## Computed band gap and density across crystals of space group I4/mcm that contain lead

Runs with r2SCAN in VASP give the band gap and density of 7 crystals of space group I4/mcm that contain lead shown below.

```
crystal  band gap (eV)  density (g/cm³)
SrPbO3            0.38             7.66
CsPbBr3           2.18             4.76
AuPb2             0.00            12.89
HgPb2             0.00            11.66
FePb2             0.00            11.35
CdPbTe2           0.47             7.81
SnPbO3            2.28             9.18
```

As a rule, where the density is higher, the band gap is smaller. Exceptions exist, among them SnPbO3 and SrPbO3. The density of SnPbO3 is higher (9.18 g/cm³ versus 7.66 g/cm³), while its band gap is larger (2.28 eV versus 0.38 eV).